# Point defects in crystals that contain oxygen: distance to the site's neighbours, change in volume per atom and maximum gap near the Fermi level

The table lists the distance to the site's neighbours, change in volume per atom and maximum gap near the Fermi level of 10 point defects in crystals that contain oxygen. All values were calculated with PBEsol in the unnamed plane-wave code.

```
crystal    crystal structure                      defect  mean distance to neighbours (Å)  change in volume (%)  max. gap near the Fermi level (eV)
Si2N2O                Cmc2_1  Se-doped, cell of 60 atoms                           2.2204                   1.1                                 4.5
Y2O3                   P-3m1  Ba-doped, cell of 45 atoms                           2.6014                   2.6                                 4.1
HfO2                  P2_1/c                      25% Cd                           2.2783                   4.1                                 3.9
ZrO2                I4_1/amd  Cl-doped, cell of 30 atoms                           2.5212                   2.5                                 3.8
SiGeN2O                 P2_1   B-doped, cell of 30 atoms                           1.5489                  -2.5                                 3.5
CaMo2PbO8                I-4  Ta-doped, cell of 24 atoms                           1.8704                  -3.5                                 2.0
GeO2                  rutile                    6.25% Se                           1.9949                   1.6                                 1.6
Ti2SiGeO8               Immm  Ta-doped, cell of 36 atoms                           1.9685                   1.3                                 1.2
ZnO                 wurtzite                    6.25% Al                           1.8001                  -0.1                                 0.8
Sr3SiO                  Pnma                     12.5% P                           2.7796                   4.5                                 0.4
```

There is a tendency for change in volume per atom and distance to the site's neighbours to move in the same direction. Crystals with a larger change in volume per atom mostly show a larger distance to the site's neighbours. An example against the trend is HfO2 with 25% Cd. Its change in volume per atom of 4.1 % exceeds the 2.6 % of Ba-doped Y2O3. Its distance to the site's neighbours of 2.2783 Å is nonetheless smaller than that of Ba-doped Y2O3, which is 2.6014 Å. The change in volume per atom of Sr3SiO with 12.5% P is the largest in this set, at 4.5 %. At the other end, Ta-doped CaMo2PbO8 has a change in volume per atom of -3.5 %.